The table below lists the volume per atom, formation energy and maximum atomic spin moment of 9 crystals of space group Amm2 that contain arsenic, as calculated with PBE in VASP 6.6.1. Unlike the other columns, the mean atomic mass is obtained directly from the composition. Some of these crystals exist only on paper, and calculations of this kind do not indicate whether the others can be made.

```
crystal,mean atomic mass (u),volume per atom (Å³),formation energy (eV/atom),max. spin moment of an atom (μB)
Sr2Co4Sb3As,85,20.61,-0.417,0.8
La4Fe5As8,84,19.46,-0.725,1.8
SrCa4Ni17As8,62,15.31,-0.452,0.0
Hf5Ni9As7,93,14.69,-0.637,0.0
Hf5Co9As7,93,14.39,-0.574,1.4
Cr3Ru3AsP2,66,13.75,-0.311,2.7
Mn3Fe2RuAs3,67,13.65,-0.202,3.2
Ni2Cu9As3,65,12.74,0.010,0.0
Ni11SbAs2,66,11.78,-0.112,0.0
```

- The formation energies range from −0.725 eV/atom for La4Fe5As8 to 0.010 eV/atom for Ni2Cu9As3.
- An inverse relation between volume per atom and formation energy is observed: a larger volume per atom mostly goes with a lower formation energy.
- A counterexample is Sr2Co4Sb3As, whose volume per atom (20.61 Å³) is larger than that of Hf5Ni9As7 (14.69 Å³) but whose formation energy (−0.417 eV/atom) is higher than the value for Hf5Ni9As7 (−0.637 eV/atom).